**Calculated minimum direct gap, electron affinity and surface energy of films with (11-20) faces that contain chlorine**

Listed here are 13 films with (11-20) faces that contain chlorine with their minimum direct gap, electron affinity and surface energy, each obtained from a PBEsol calculation in GPAW.

```
crystal          crystal structure    film  minimum direct gap (eV)  electron affinity (eV)  surface energy (J/m²)
Cs2BrCl(11-20)                R-3m   7.5 Å                    3.774                     1.5                    0.2
LiInAsCl(11-20)                R3m   4.2 Å                    2.147                     3.3                    0.4
Mg2BrCl3(11-20)              P-6m2   4.3 Å                    3.662                     3.4                    0.1
LiCuBrCl(11-20)               P3m1  11.6 Å                    2.317                     3.1                    0.0
CuAgBrCl(11-20)               P3m1   4.0 Å                    1.484                     3.6                    0.1
Mg2PCl(11-20)                P-6m2   9.0 Å                    1.768                     3.3                    0.2
Na3YCl6(11-20)                 R-3   3.5 Å                    4.527                     2.2                    0.2
Li2HCl(11-20)                 R-3m  11.6 Å                    3.569                     1.8                    0.3
Ag2BrCl(11-20)                R-3m   3.9 Å                    1.633                     4.4                    0.3
Mg2AsCl(11-20)                 R3m   6.5 Å                    0.651                     4.0                    0.3
GeSnPCl(11-20)                 R3m   3.9 Å                    1.226                     3.9                    0.3
LiAgCl2(11-20)                 R3m   8.0 Å                    2.790                     3.8                    0.1
Li2BrCl(11-20)                P3m1   8.0 Å                    5.263                     2.0                    0.2
```

- Where the minimum direct gap is larger, the electron affinity is usually smaller.
- Against this trend, Mg2BrCl3(11-20) has a larger minimum direct gap than LiCuBrCl(11-20) (3.662 eV and 2.317 eV), but its electron affinity of 3.4 eV is larger than the 3.1 eV of LiCuBrCl(11-20).
- Another exception concerns LiAgCl2(11-20) and Mg2PCl(11-20). With 2.790 eV against 1.768 eV, LiAgCl2(11-20) has the larger minimum direct gap of the two, but its electron affinity (3.8 eV) is larger than that of Mg2PCl(11-20) (3.3 eV).